We calculated the band gap, formation energy and effective electron mass of 6 crystals of space group I4/m with LDA, using VASP 6.6.1, and collected the results in this table. Unlike the other columns, the mean atomic mass is simply worked out from each formula.

| crystal | band gap (eV) | formation energy (eV/atom) | mean atomic mass (u) | electron mass (mₑ) |
|---|---|---|---|---|
| ZrSnPb2S2O4 | 0.995 | -1.7211 | 75 | 0.19 |
| TiSnPb2O6 | 2.314 | -2.2110 | 68 | 0.33 |
| Sr2ZrHfS6 | 0.786 | -1.9319 | 64 | 0.33 |
| Ca2TaAlO6 | 4.011 | -3.5054 | 38 | 1.25 |
| ZnGa2SiO6 | 1.038 | -1.9214 | 33 | 0.36 |
| ZnAl2SiO6 | 1.851 | -2.3288 | 24 | 0.35 |

At 1.25 mₑ, the effective electron mass of Ca2TaAlO6 is the largest effective electron mass here. The smallest effective electron mass is that of ZrSnPb2S2O4, at 0.19 mₑ. The effective electron mass and the mean atomic mass mostly move in opposite directions, so a larger effective electron mass usually means a lower mean atomic mass. Compare Ca2TaAlO6 with ZnAl2SiO6. Although the effective electron mass of Ca2TaAlO6 is larger (1.25 mₑ against 0.35 mₑ), its mean atomic mass is higher, at 38 u against 24 u.